# Data on phosphorus-doped crystals that contain oxygen: maximum atomic spin moment, gap between filled and empty levels, substitution energy and change in volume per atom

The maximum atomic spin moment, gap between filled and empty levels, substitution energy and change in volume per atom of the 16 phosphorus-doped crystals that contain oxygen in the following table are calculated values, obtained with PBEsol as implemented in the unnamed code.

| crystal | crystal structure | defect | max. spin moment of an atom (μB) | gap between filled and empty levels (eV) | substitution energy (eV) | change in volume (%) |
|---|---|---|---|---|---|---|
| Ag3SeNO3 | R3c | P-doped, cell of 32 atoms | 0.2 | 0.000 | -5.03 | -2.47 |
| Ba3In2SeO5 | P4/mmm | P-doped, cell of 44 atoms | 0.7 | 0.000 | 2.98 | 0.14 |
| MgV2O6 | C2/m | P-doped, cell of 54 atoms | 0.5 | 0.046 | 5.28 | 0.66 |
| ZnO | rock salt | P-doped, cell of 54 atoms | 0.2 | 0.000 | 5.43 | 2.64 |
| Sc2O3 | C2/m | P-doped, cell of 45 atoms | 0.4 | 0.160 | 7.77 | 2.79 |
| LuVO4 | I4_1/amd | P-doped, cell of 36 atoms | 0.3 | 0.281 | 6.93 | 3.03 |
| BeO | wurtzite | P-doped, cell of 72 atoms | 0.3 | 0.000 | 10.86 | 3.03 |
| LaSc2RuO6 | R3 | P-doped, cell of 40 atoms | 0.7 | 0.000 | 4.20 | 3.39 |
| AlAgO2 | Pna2_1 | P-doped, cell of 32 atoms | 0.2 | 0.072 | 4.44 | 3.54 |
| ZnSiO3 | Imm2 | P-doped, cell of 50 atoms | 0.3 | 0.430 | 5.77 | 3.74 |
| CuPb2TeO6 | I4/m | P-doped, cell of 50 atoms | 0.5 | 0.000 | 4.02 | 4.26 |
| Y2Ti2O7 | Fd-3m | P-doped, cell of 44 atoms | 0.3 | 0.543 | 7.19 | 4.71 |
| Li2MnO3 | C2/m | P-doped, cell of 36 atoms | 2.3 | 0.296 | 6.44 | 4.78 |
| Al2O3 | R-3c | P-doped, cell of 40 atoms | 0.3 | 0.718 | 10.21 | 4.90 |
| La5YO9 | Cm | P-doped, cell of 30 atoms | 0.4 | 0.190 | 6.10 | 7.19 |
| AlHO2 | Pa-3 | P-doped, cell of 32 atoms | 0.2 | 0.625 | 9.01 | 12.16 |

- There is a general tendency for the gap between filled and empty levels to be larger in crystals whose change in volume per atom is larger.
- The tendency does not hold for every pair. P-doped CuPb2TeO6 has the larger change in volume per atom (4.26 % against 2.79 % for P-doped Sc2O3), yet its gap between filled and empty levels of 0.000 eV is smaller than that of P-doped Sc2O3, at 0.160 eV.
- A mean gap between filled and empty levels of 0.472 eV is found for the 3 crystals that contain aluminium, against 0.150 eV for all other entries.